Lattice parameter a and elastic constant C33 of 7 crystals of space group P3m1 that contain nitrogen, from r2SCAN calculations in the unnamed code.

```
crystal	a (Å)	C33 (GPa)
HfNbN	3.159	437
TiV2MoN4	2.800	808
MgHfN2	3.250	376
YScInN3	3.335	359
GaIn5SbN5	3.435	86
Al2PN	3.466	277
TaWMoN3	2.892	721
```

Mostly, a crystal with a higher elastic constant C33 has a smaller lattice parameter a. Al2PN and GaIn5SbN5 go against this. Al2PN has the higher elastic constant C33 (277 GPa against 86 GPa) but a larger lattice parameter a (3.466 Å against 3.435 Å). TiV2MoN4 tops the table in elastic constant C33 with 808 GPa, and GaIn5SbN5 comes last with 86 GPa.